Comparison of band gap, electron affinity and ionisation energy across films that contain oxygen

This table collects the band gap, electron affinity and ionisation energy of 10 films that contain oxygen. The values come from PBE+rVV10L calculations carried out in VASP 6.6.1. All structures had been relaxed with PBE before these calculations.

```
crystal,crystal structure,film,band gap (eV),electron affinity (eV),ionisation energy (eV)
CaLaAlO4(100),I4mm,9.3 Å,2.7,1.83,4.492
In2O3(0001),R-3c,4.9 Å,1.1,4.53,5.647
NaLaO2(110),I4_1/amd,6.8 Å,1.9,1.86,3.723
HfO2(100),P4_2/nmc,3.6 Å,3.8,2.35,6.181
LuTaO4(001),P2/c,7.9 Å,3.1,3.18,6.326
Ge2N2O(110),Imm2,11.8 Å,1.7,5.18,6.830
Ta2O5(010),Cmmm,19.7 Å,1.0,4.67,5.624
SnO2(100),Pbcn,9.6 Å,1.0,6.94,7.921
TaNbO5(100),Pmn2_1,5.8 Å,2.3,3.93,6.196
BaSrO2(110),P4/mmm,10.9 Å,1.8,1.29,3.109
```

The ionisation energy and the electron affinity broadly increase together across the table. LuTaO4(001) and Ta2O5(010) depart from this. LuTaO4(001) has the higher ionisation energy (6.326 eV against 5.624 eV), yet its electron affinity is smaller (3.18 eV against 4.67 eV).